I calculated the effective hole mass and band gap of 8 crystals that contain lithium with PBE. The program used was FLEUR. The results are collected in the table. These calculations start from structures that had already been relaxed with PBEsol. The mean atomic mass column was not calculated. It comes from the formula of each crystal.

| crystal | hole mass (mₑ) | mean atomic mass (u) | band gap (eV) |
|---|---|---|---|
| LiAu7O4 (C2/m) | 0.3 | 120.8 | 0.5 |
| NaLiIn2Te4 (I422) | 0.4 | 96.2 | 0.5 |
| BaLiTeF (P4/nmm) | 0.6 | 72.7 | 2.7 |
| SrLiIn3P4 (P-43m) | 0.2 | 62.5 | 0.5 |
| Li2AlInSe4 (I-4) | 0.5 | 58.9 | 2.3 |
| LiTa2AgO6 (R32) | 1.9 | 57.3 | 2.0 |
| Li2SbPO6 (R-3) | 2.2 | 26.3 | 2.4 |
| Li3AlH6 (R-3) | 1.0 | 5.4 | 3.6 |

In most cases, a larger band gap goes with a larger effective hole mass. The trend does not hold for BaLiTeF and LiTa2AgO6. BaLiTeF has a band gap of 2.7 eV, while LiTa2AgO6 has 2.0 eV. However, BaLiTeF has an effective hole mass of 0.6 mₑ, which is smaller than the 1.9 mₑ of LiTa2AgO6. I split the table into two groups. The 3 crystals that contain indium have a mean band gap of 1.1 eV. For the rest, the mean is 2.2 eV.